The table below lists the surface energy, mean nearest-neighbour distance and maximum atomic spin moment of 8 films that contain oxygen, all calculated with PBE in VASP 6.6.1.

| crystal | crystal structure | film | surface energy (J/m²) | mean nearest-neighbour distance (Å) | max. spin moment of an atom (μB) |
|---|---|---|---|---|---|
| MgNiO2(10-10) | R-3m | 5.2 Å | 1.57 | 1.957 | 1.299 |
| KNdO2(11-20) | R-3m | 5.4 Å | 0.87 | 2.384 | 2.851 |
| Gd2O3(0001) | P-3m1 | 6.0 Å | 0.71 | 2.330 | 6.770 |
| VO2(100) | rutile | 4.6 Å | 0.59 | 1.803 | 1.038 |
| Sr2MnO4(001) | I4/mmm | 6.3 Å | 0.54 | 2.126 | 2.636 |
| Sr2FeO4(001) | I4/mmm | 18.7 Å | 0.49 | 2.104 | 2.769 |
| TaVO4(010) | Cmmm | 6.7 Å | 0.39 | 1.945 | 1.787 |
| TiVO4(100) | Cmmm | 6.5 Å | 0.15 | 1.834 | 0.974 |

The maximum atomic spin moment ranges from 0.974 μB for TiVO4(100) up to 6.770 μB for Gd2O3(0001). There is a general tendency for the mean nearest-neighbour distance to be larger in crystals whose maximum atomic spin moment is larger, even if not every pair follows it. Gd2O3(0001) and KNdO2(11-20) go against this tendency. Gd2O3(0001) has the larger maximum atomic spin moment (6.770 μB against 2.851 μB), yet its mean nearest-neighbour distance is smaller: 2.330 Å against 2.384 Å. Among the crystals, 3 contain vanadium. Their mean maximum atomic spin moment is 1.266 μB, against 3.265 μB for the others.